Each row of the table is one of 10 elemental crystals, and the columns give its volume per atom, density and band gap. The numbers were calculated in DFTB+ 25.1 with SCC-DFTB.

| crystal | volume per atom (Å³) | density (g/cm³) | band gap (eV) |
|---|---|---|---|
| Si (I-43m) | 22.4 | 2.1 | 2.6 |
| Si (C2/m) | 21.2 | 2.2 | 1.1 |
| Si (P6_3/mmc) | 20.4 | 2.3 | 1.3 |
| Si (diamond) | 20.3 | 2.3 | 1.3 |
| Si (Ia-3) | 18.5 | 2.5 | 0.0 |
| Si (R-3) | 18.2 | 2.6 | 0.7 |
| C (R-3) | 5.6 | 3.5 | 5.8 |
| C (diamond) | 5.6 | 3.5 | 6.9 |
| C (P4_32_12) | 5.6 | 3.5 | 7.0 |
| C (Ia-3) | 5.6 | 3.6 | 4.2 |

The 4 crystals that contain carbon have a mean volume per atom of 5.6 Å³. The others have a mean of 20.2 Å³. As a rule, the volume per atom is smaller where the density is higher. This is a tendency, not a strict law. Mean atomic mass divided by volume per atom gives the density. In the units used here, u and Å³, a factor of 1.6605 turns this into g/cm³.